Set: 14 crystals that contain vanadium. Quantities: density, minimum direct gap and volume per atom. Source: PBEsol calculations in Quantum ESPRESSO.

| crystal | density (g/cm³) | minimum direct gap (eV) | volume per atom (Å³) |
|---|---|---|---|
| NbVAg2O6 (Fm-3m) | 6.7 | 0.366 | 11.3 |
| V2AgHO6 (R3) | 4.9 | 1.079 | 10.4 |
| TaVO5 (Pm) | 6.0 | 1.369 | 12.3 |
| BiVO4 (I4_1/a) | 7.1 | 2.218 | 12.6 |
| V2ZnO6 (C2/m) | 4.5 | 2.238 | 10.8 |
| KV2HO6 (R3) | 3.2 | 2.250 | 12.3 |
| MgTaVO6 (Cm) | 5.6 | 2.452 | 11.6 |
| Cs2SrV4O12 (P4/mmm) | 3.6 | 2.616 | 18.3 |
| MgV2O6 (C2/m) | 3.1 | 2.706 | 13.2 |
| Ca2VBO6 (R3) | 3.5 | 2.913 | 11.4 |
| VBO4 (I-4) | 2.3 | 2.967 | 14.9 |
| Cs3VO4 (I-42m) | 4.3 | 3.337 | 24.8 |
| K3VO4 (I-42m) | 2.4 | 3.834 | 19.7 |
| Na3VO4 (I-42m) | 2.6 | 4.074 | 14.9 |

The volume per atom spans from 10.4 Å³ for V2AgHO6 to 24.8 Å³ for Cs3VO4. A larger minimum direct gap usually goes with a larger volume per atom in this table. Compare Ca2VBO6 and BiVO4. Ca2VBO6 has the larger minimum direct gap, 2.913 eV against 2.218 eV. Its volume per atom, 11.4 Å³, is still smaller than the 12.6 Å³ of BiVO4.